Results for crystals of two elements: calculated longitudinal speed of sound, Young's modulus and elastic constant C11

This table reports calculated longitudinal speed of sound, Young's modulus and elastic constant C11 for 12 crystals of two elements. All values come from r2SCAN calculations performed in VASP.

| crystal | longitudinal speed of sound (km/s) | Young's modulus (GPa) | C11 (GPa) |
|---|---|---|---|
| KI (rock salt) | 2.63 | 17 | 30.53 |
| HgTe (zinc blende) | 2.76 | 37 | 50.36 |
| HgS (rock salt) | 3.28 | 44 | 87.54 |
| Ge3Sn (P-4m2) | 4.63 | 102 | 119.87 |
| AlAs (Pa-3) | 5.92 | 122 | 137.49 |
| Si7Ge (P-43m) | 8.19 | 162 | 162.82 |
| CaF2 (fluorite) | 6.86 | 116 | 171.35 |
| MnPt (P4/mmm) | 4.60 | 213 | 294.56 |
| YN (rock salt) | 7.66 | 308 | 335.69 |
| AlPt3 (Cu3Au type) | 4.73 | 271 | 352.88 |
| PaN (rock salt) | 5.23 | 262 | 441.00 |
| MoB2 (P6_3/mmc) | 9.43 | 555 | 532.25 |

- Of all entries, MoB2 has the highest longitudinal speed of sound and KI the lowest longitudinal speed of sound, at 9.43 km/s and 2.63 km/s respectively.
- In the majority of cases, the crystals of higher Young's modulus are also those of higher longitudinal speed of sound.
- MnPt and CaF2 go against this tendency. MnPt has the higher Young's modulus of the two (213 GPa against 116 GPa). Yet its longitudinal speed of sound is lower: 4.60 km/s against 6.86 km/s.